### Crystals that contain sulfur compared by mean nearest-neighbour distance and effective hole mass

Here we compare 7 crystals that contain sulfur. For each one the table gives the mean nearest-neighbour distance and effective hole mass. The values come from PBE+D3(BJ) calculations in VASP 6.6.1.

```
crystal     structure  mean nearest-neighbour distance (Å)  hole mass (mₑ)
ZnGa2S4          R-3m                                 2.28             0.8
Mo2SeS3         P-3m1                                 2.42             0.8
Sn2Se3S            Cm                                 2.67             0.6
HfPtSe3S           Cm                                 2.51             0.6
Hf4SeS7            Pm                                 2.54             0.3
GaIn3Se2S2        R3m                                 2.55             0.2
In4Te2SeS          Cm                                 2.67             0.1
```

The mean nearest-neighbour distance and the effective hole mass tend to move in opposite directions. A larger mean nearest-neighbour distance usually goes with a smaller effective hole mass. An exception is Sn2Se3S against Hf4SeS7. Its mean nearest-neighbour distance is larger (2.67 Å against 2.54 Å), yet its effective hole mass is larger (0.6 mₑ against 0.3 mₑ).